This table brings together the Young's modulus, density, mean nearest-neighbour distance and Poisson's ratio of 14 crystals that contain tin. The numbers come from calculations with PBEsol in VASP.

| crystal | Young's modulus (GPa) | density (g/cm³) | mean nearest-neighbour distance (Å) | Poisson's ratio |
|---|---|---|---|---|
| RbSnI3 (cubic perovskite) | 20 | 4.180 | 3.328 | 0.3103 |
| CsSnI2Br (P4/mmm) | 23 | 4.420 | 3.232 | 0.3046 |
| NaSnSb (P6_3mc) | 32 | 4.704 | 3.011 | 0.2777 |
| WSnTe4 (Imma) | 35 | 7.254 | 2.754 | 0.2309 |
| NaSn3 (Cu3Au type) | 35 | 6.150 | 3.308 | 0.3672 |
| Cs2Sn2O3 (R-3m) | 44 | 5.121 | 2.382 | 0.2042 |
| SnTe (R3m) | 76 | 6.573 | 3.135 | 0.2311 |
| SnPb2Se2S (Immm) | 79 | 7.457 | 2.954 | 0.2658 |
| LiAlSn (half-Heusler) | 80 | 3.902 | 2.763 | 0.2195 |
| MgCuSn (half-Heusler) | 99 | 5.882 | 2.665 | 0.2720 |
| Ca6SiSnO2 (Fm-3m) | 122 | 3.303 | 2.557 | 0.1746 |
| CoAg2Sn2 (P-6m2) | 123 | 9.287 | 2.638 | 0.3161 |
| Hf2Ni2GeSn (P-4m2) | 218 | 10.688 | 2.551 | 0.2546 |
| Si4SnC5 (R3m) | 360 | 4.241 | 1.902 | 0.1962 |

There is a general tendency for a larger mean nearest-neighbour distance to come with a higher Poisson's ratio, with some exceptions. Not every crystal fits, though. CoAg2Sn2 has a Poisson's ratio of 0.3161 against 0.2311 for SnTe, but its mean nearest-neighbour distance, at 2.638 Å, is smaller than the 3.135 Å of SnTe. Take RbSnI3 and CoAg2Sn2. Their Poisson's ratio is almost the same, 0.3103 and 0.3161, but the mean nearest-neighbour distance comes out clearly different, 3.328 Å and 2.638 Å.